Calculated mean nearest-neighbour distance and Fermi velocity of crystals that contain copper

The mean nearest-neighbour distance and Fermi velocity of 8 crystals that contain copper were obtained from PBE calculations performed with VASP and are collected in the table. The column for the mean atomic mass is given by the formula and does not depend on the calculations.

```
crystal             mean atomic mass (u)  mean nearest-neighbour distance (Å)  mean Fermi velocity (×10⁵ m/s)
Al2CuRh (P4mm)                     55.10                                 2.54                             4.8
GaCu2 (I4/mmm)                     65.61                                 2.58                            10.5
Cu3Mo (P-6m2)                      71.65                                 2.60                             5.0
TiCuRuW (P4mm)                     99.08                                 2.61                             3.6
GaCu3 (Cu3Au type)                 65.09                                 2.62                            10.7
InCuSe2 (C2/m)                     84.08                                 2.64                             4.4
NiCuPt2 (P-6m2)                   128.10                                 2.66                             2.7
LaCu2 (P6/mmm)                     88.67                                 2.73                             5.2
```

Where the Fermi velocity is higher, the mean atomic mass is mostly lower. Not every pair fits. For GaCu2 the Fermi velocity is 10.5 ×10⁵ m/s and the mean atomic mass is 65.61 u. For Al2CuRh they are 4.8 ×10⁵ m/s and 55.10 u. The mean atomic mass of GaCu2 is higher, although its Fermi velocity is higher. The extremes of the Fermi velocity are given by GaCu3 with 10.7 ×10⁵ m/s at the upper end and by NiCuPt2 with 2.7 ×10⁵ m/s at the lower end.